# Table of volume per atom and density for crystals that contain gallium

This table holds calculated volume per atom and density for 7 crystals that contain gallium, obtained with r2SCAN in VASP 6.6.1. The mean atomic mass needed no calculation beyond the formula.

```
crystal   structure  volume per atom (Å³)  density (g/cm³)  mean atomic mass (u)
ScGa      rock salt                 21.48             4.43                  57.3
GaAlAs2         R3m                 22.83             4.48                  61.6
GaP       NiAs type                 16.86             4.96                  50.3
Nb4GaSe8      F-43m                 22.19             6.18                  82.5
GaAs      NiAs type                 19.10             6.29                  72.3
GaSb      NiAs type                 23.84             6.67                  95.7
GaN       NiAs type                  9.64             7.21                  41.9
```

For density, the extremes were GaN at 7.21 g/cm³ and ScGa at 4.43 g/cm³. We saw no clear link between the density and the volume per atom of these crystals. The density follows from the mean atomic mass (in u) divided by the volume per atom (in Å³), times 1.6605 for g/cm³. The series GaN 7.21 g/cm³, GaP 4.96 g/cm³, GaAs 6.29 g/cm³, GaSb 6.67 g/cm³ differed in one element only, taken down a group, but the density showed no steady trend.